# Calculated bulk moduli of crystals with the antifluorite structure

For this exercise I calculated the bulk moduli of 8 crystals with the antifluorite structure with PBE0+D3(BJ), running the unnamed code, and collected the results in the table below. Only the mean atomic mass is not a calculated result here. The formula determines it.

```
crystal	bulk modulus (GPa)	mean atomic mass (u)
Be2C	225	10.01
Rb2S	19	67.67
Na2Te	24	57.86
K2S	22	36.75
Na2S	35	26.01
K2O	36	31.40
K2Te	16	68.60
Li2Te	32	47.16
```

A higher bulk modulus tends to come with a lower mean atomic mass here, although the pattern is not strict. Among the exceptions I count Na2Te and K2S. Here the crystal with the higher bulk modulus, Na2Te (24 GPa against 22 GPa), has the higher mean atomic mass (57.86 u against 36.75 u). Of all entries, Be2C has the highest bulk modulus, at 225 GPa, and K2Te the lowest, at 16 GPa. Take the series Na2S 35 GPa, K2S 22 GPa, Rb2S 19 GPa. One element goes down its group step by step, and each step lowers the bulk modulus.